Calculations with VASP at the PBE level yielded the formation energy and lattice parameter c reported below for 6 crystals of space group P2_1/c that contain platinum.

```
crystal    formation energy (eV/atom)  c (Å)
PrGa2NiPt                      -0.685  8.305
SrCoPtAs2                      -0.631  8.726
Pt2SiGe                        -0.569  5.727
BaGa2CoPt                      -0.510  8.074
PdPtGe2                        -0.462  5.820
CsV2AuPt                        0.319  8.720
```

The formation energy does not follow the lattice parameter c in any evident way across this set. A similar lattice parameter c, 8.726 Å for SrCoPtAs2 and 8.720 Å for CsV2AuPt, does not imply a similar formation energy: the values are -0.631 eV/atom and 0.319 eV/atom.